# Table of calculated band gaps for crystals of space group C2

Listed below are the band gaps of 13 crystals of space group C2, as calculated with G0W0@PBE using VASP 6.6.1. Prior to these calculations, all structures had been relaxed with PBE. The column for the mean atomic mass contains no calculated results, since this quantity is determined by the formula.

```
crystal     mean atomic mass (u)  band gap (eV)
GePb2O6                     64.8           0.53
TeSe5                       87.1           1.29
Al5Sb2As2P                  55.9           1.75
ZrSnSe2S2                   72.0           2.15
TiWBi2O8                    64.8           3.00
CdGe2SnO7                   44.4           3.22
AlInN2O8                    24.8           5.50
ScInSi2O7                   29.8           5.54
LiAlAs2O7                   26.9           5.70
ScGaSi2O7                   25.7           6.37
SiGeO4                      27.5           6.98
AlGaN2O8                    21.1           6.99
ZrSi2O6                     27.0           7.40
```

Of the crystals listed, ZrSi2O6 has the largest band gap (7.40 eV) and GePb2O6 the smallest band gap (0.53 eV). In general, a higher mean atomic mass is accompanied by a smaller band gap. This trend is not followed by SiGeO4 and AlInN2O8. For SiGeO4, the mean atomic mass is 27.5 u and the band gap is 6.98 eV, while for AlInN2O8 they are 24.8 u and 5.50 eV. Thus the mean atomic mass of SiGeO4 is higher, but its band gap is larger. Averaged over the 10 crystals that contain oxygen, the band gap is 5.12 eV. For the other crystals, the average is 1.73 eV. No conclusion about the synthesis of all of these crystals can be drawn from calculations of this type, and some of them have been described only on paper.